Films with (11-20) faces and their minimum direct gap and ionisation energy

We look at the minimum direct gap and ionisation energy of 7 films with (11-20) faces. The numbers are calculated, not measured. The method is PBE+D4, and the program is CP2K. Structure relaxation was done separately, with LDA.

| crystal | crystal structure | film | minimum direct gap (eV) | ionisation energy (eV) |
|---|---|---|---|---|
| AlGaBiAs(11-20) | R3m | 8.4 Å | 0.811 | 4.53 |
| GaSb(11-20) | – | 8 Å, Sb at the surface | 1.325 | 4.68 |
| Ga2SbAs(11-20) | – | 8 Å, As at the surface | 1.371 | 4.88 |
| InN(11-20) | wurtzite | 5.3 Å | 0.414 | 5.17 |
| Ga2SbP(11-20) | – | 8 Å, P at the surface | 1.381 | 5.23 |
| Al2AsP(11-20) | P3m1 | 7.8 Å | 1.820 | 5.72 |
| Na2BrCl(11-20) | R-3m | 11.9 Å | 4.057 | 6.05 |

The range of the minimum direct gap runs from 0.414 eV for InN(11-20) to 4.057 eV for Na2BrCl(11-20). Crystals with a larger minimum direct gap mostly have a higher ionisation energy as well. This is a tendency, not a strict rule. An exception appears with GaSb(11-20) and InN(11-20). Of the two, GaSb(11-20) has the larger minimum direct gap: 1.325 eV versus 0.414 eV. Its ionisation energy, however, is lower: 4.68 eV versus 5.17 eV.